**Computed volume per atom and density across crystals that contain gold**

This section collects volume per atom and density for 16 crystals that contain gold. The values are results of PET-MAD-S 1.6 calculations carried out with UPET 0.3.1. The mean atomic mass listed in the table is not a calculated result. It follows directly from the chemical formula.

```
crystal              volume per atom (Å³)  density (g/cm³)  mean atomic mass (u)
Na2YAuCl6 (Fm-3m)                   29.78             3.04                    54
Ca2AuP (Cmcm)                       26.30             4.86                    77
Mg2AgAu (Heusler)                   17.59             8.34                    88
Mg2CuAuSn2 (P-4m2)                  21.00             7.20                    91
InAuS2 (P3m1)                       24.49             6.37                    94
Zr4CoAu (I422)                      19.78             8.68                   103
AuSn4 (I4_1/a)                      26.06             8.56                   134
Ba2AuPtAs2 (Amm2)                   26.72             8.46                   136
In2Ag3Au3 (Pmm2)                    18.92            12.55                   143
TiAu4 (I4/m)                        17.05            16.28                   167
Au2Sb (cubic Laves)                 20.81            13.71                   172
Au3Pd (Fm-3m)                       17.16            16.87                   174
AgAu3 (I4/mmm)                      17.72            16.37                   175
ZnAu5Pt6 (P-6m2)                    16.16            19.02                   185
TaAu3 (P4/mmm)                      17.58            18.23                   193
Au3Pt (Cu3Au type)                  17.15            19.03                   196
```

- Of all entries, ZnAu5Pt6 shows the smallest volume per atom, 16.16 Å³, and Na2YAuCl6 the largest, 29.78 Å³.
- There is a general tendency for the volume per atom to be smaller in crystals whose density is higher.
- Against this trend, Au2Sb has a higher density than Mg2AgAu (13.71 g/cm³ versus 8.34 g/cm³), and still the volume per atom of Au2Sb is larger: 20.81 Å³ against 17.59 Å³.
- Although the atoms of Au2Sb take up more room than those of Mg2AgAu, Au2Sb is the denser of the two. This follows from the mean atomic mass, which is 172 u for Au2Sb and 88 u for Mg2AgAu. Since density is mean atomic mass over volume per atom, the heavier atoms outweigh the larger volume.